What follows is a table of transverse speed of sound, minimum optical phonon frequency, longitudinal speed of sound and elastic constant C13 for 7 crystals of two elements, all of it calculated with rev-vdW-DF2 in CP2K 2026.2.

| crystal | transverse speed of sound (km/s) | min. optical phonon at Γ (cm⁻¹) | longitudinal speed of sound (km/s) | C13 (GPa) |
|---|---|---|---|---|
| WAs2 (I4/mcm) | 2.578 | 87 | 4.8 | 124 |
| NbAs (I4_1md) | 3.352 | 144 | 6.0 | 110 |
| TiB2 (P6/mmm) | 7.569 | 517 | 11.5 | 106 |
| InN (wurtzite) | 2.769 | 80 | 5.4 | 78 |
| Ge3C (R3m) | 3.083 | 79 | 5.3 | 36 |
| B2Te5 (I4/m) | 2.099 | 83 | 3.3 | 13 |
| CsSr4 (R-3m) | 1.371 | 18 | 2.4 | 2 |

The elastic constants C13 range from 2 GPa for CsSr4 up to 124 GPa for WAs2. The elastic constant C13 and the minimum optical phonon frequency largely move in step: the higher the one, the higher the other, as a rule. The tendency does not hold for WAs2 compared with TiB2. Although the elastic constant C13 of WAs2 is higher (124 GPa against 106 GPa), its minimum optical phonon frequency, 87 cm⁻¹, is lower than the 517 cm⁻¹ of TiB2.